### Calculated elastic constant C44, density, bulk modulus and shear modulus for crystals of space group R-3m that contain arsenic

We calculated the elastic constant C44, density, bulk modulus and shear modulus of 12 crystals of space group R-3m that contain arsenic with PET-OMAD-S, using UPET. The results are listed below.

| crystal | C44 (GPa) | density (g/cm³) | bulk modulus (GPa) | shear modulus (GPa) |
|---|---|---|---|---|
| K4CdAs2 | 5 | 2.654 | 15 | 7.18 |
| Cd6As3P | 15 | 6.206 | 59 | 16.08 |
| Ca2AsBr | 17 | 3.567 | 31 | 20.10 |
| Zn6As3P | 18 | 5.555 | 72 | 19.71 |
| Ba2AsCl | 18 | 4.511 | 27 | 15.66 |
| Mg12BiAs6P | 30 | 3.399 | 48 | 29.69 |
| AlIn4Sb4As | 34 | 6.813 | 55 | 18.80 |
| YScAl2As4 | 48 | 5.075 | 86 | 44.06 |
| As | 48 | 6.005 | 53 | 36.22 |
| Al2AsP | 62 | 3.914 | 92 | 43.26 |
| YSc3As4 | 68 | 5.227 | 83 | 51.56 |
| Ta2Nb3As5 | 88 | 9.404 | 152 | 46.07 |

- The shear modulus ranges from 7.18 GPa for K4CdAs2 to 51.56 GPa for YSc3As4.
- The elastic constant C44 and the shear modulus tend to rise together: a higher elastic constant C44 usually comes with a higher shear modulus.
- The tendency does not hold for AlIn4Sb4As and Ca2AsBr. Although AlIn4Sb4As has a higher elastic constant C44 (34 GPa against 17 GPa), its shear modulus of 18.80 GPa is lower than the 20.10 GPa of Ca2AsBr.